## Crystals of three elements and their calculated formation energy and band gap

For 8 crystals of three elements, the formation energy and band gap were obtained from rev-vdW-DF2 calculations in Quantum ESPRESSO 7.5 and are collected in the following table. Unlike the other columns, the mean atomic mass is determined by the composition alone and was not calculated.

\begin{tabular}{lrrrr}
\hline
crystal & structure & formation energy (eV/atom) & mean atomic mass (u) & band gap (eV) \\
\hline
BaGeBr4 & P4/nmm & -1.5990 & 88.3 & 2.29 \\
ZrWSe4 & P3m1 & -0.7576 & 98.5 & 0.00 \\
Ti4Te7Se & Pm & -0.6531 & 97.0 & 0.00 \\
Mo4Te5Se3 & Pm & -0.3723 & 104.9 & 0.60 \\
Ge4Se3S & Pc & -0.2866 & 69.9 & 0.79 \\
TaW3Te8 & Imm2 & -0.0867 & 146.1 & 0.00 \\
W4Te7Se & Cm & -0.0766 & 142.3 & 0.73 \\
InB2N3 & P-6m2 & 0.0455 & 29.7 & 0.00 \\
\hline
\end{tabular}

For the crystals in the table, the formation energy gives no clear indication of the band gap.